Using LDA in CP2K, we computed the degree of spin polarisation near the Fermi level, density of states near the Fermi level and maximum atomic spin moment of 9 crystals that contain chromium. The table summarizes these results. We list the mean atomic mass for reference. It derives from the formula, not from the calculations.

| crystal | structure | degree of spin polarisation (%) | mean atomic mass (u) | DOS within 0.2 eV of the Fermi level (states/eV per atom) | max. spin moment of an atom (μB) |
|---|---|---|---|---|---|
| CrPSe3 | C2/m | 5.9 | 64.0 | 0.351 | 3.04 |
| CrAs | NiAs type | 21.6 | 63.5 | 0.618 | 2.45 |
| Cr2SeS | P4mm | 37.5 | 53.8 | 0.846 | 0.29 |
| Cr3TlB4 | Pmmm | 0.4 | 50.5 | 0.668 | 0.28 |
| CrS2 | I-42d | 70.3 | 38.7 | 0.460 | 2.19 |
| CrS2 | CdI2 type | 82.9 | 38.7 | 0.643 | 2.43 |
| ScMn2CrN | P4/mmm | 12.3 | 44.2 | 0.833 | 1.45 |
| Mn2CrAlN | P4/mmm | 7.5 | 40.6 | 0.837 | 1.53 |
| CrCuIN | R3m | 63.7 | 64.1 | 0.516 | 3.27 |

We observe an inverse trend between the maximum atomic spin moment and the density of states near the Fermi level. Exceptions may occur. CrAs and CrS2 (I-42d) form an exception. CrAs leads in maximum atomic spin moment, with 2.45 μB against 2.19 μB. Its density of states near the Fermi level is higher nonetheless, with 0.618 states/eV per atom against 0.460 states/eV per atom. Cr2SeS has the highest density of states near the Fermi level in the table, at 0.846 states/eV per atom. CrPSe3 has the lowest, at 0.351 states/eV per atom.

Whether every crystal here can be made is not settled by such calculations. Some of them are known only on paper.